The table lists the band gap, ionisation energy and electron affinity of 9 films with (0001) faces. All values were calculated with PBE in Quantum ESPRESSO.

| crystal | crystal structure | film | band gap (eV) | ionisation energy (eV) | electron affinity (eV) |
|---|---|---|---|---|---|
| SiO2(0001) | P3_221 | 18.4 Å | 3.77 | 8.368 | 4.6 |
| SnO2(0001) | P3_121 | 10.6 Å | 1.75 | 7.484 | 5.7 |
| In2S3(0001) | R-3c | 8.9 Å | 1.79 | 6.848 | 5.1 |
| Lu2O3(0001) | P-3m1 | 17.3 Å | 3.96 | 6.588 | 2.6 |
| Cu3AgO2(0001) | R-3m | 9.2 Å | 0.92 | 5.363 | 4.4 |
| AlN(0001) | P6_3/mmc | 12.6 Å | 3.23 | 5.269 | 2.0 |
| SiGe(0001) | R-3m | 6.5 Å, H-capped | 1.32 | 4.828 | 3.5 |
| Al5Ga2N7(0001) | – | 15 Å, Ga at the surface | 2.21 | 4.734 | 2.5 |
| CaMg2Sb2(0001) | P-3m1 | 22.7 Å | 1.08 | 3.907 | 2.8 |

In most pairs of crystals, the one with the higher ionisation energy also had the larger electron affinity. Not every pair followed it. AlN(0001) had a higher ionisation energy than CaMg2Sb2(0001) (5.269 eV against 3.907 eV), but an electron affinity of 2.0 eV, which was smaller than the 2.8 eV of CaMg2Sb2(0001). Cu3AgO2(0001) and AlN(0001) had nearly the same ionisation energy (5.363 eV and 5.269 eV) but clearly different electron affinities (4.4 eV and 2.0 eV). At the two ends of the range of electron affinity stood SnO2(0001) with 5.7 eV and AlN(0001) with 2.0 eV. The mean electron affinity was 4.3 eV for the 4 crystals that contain oxygen and 3.2 eV for the rest.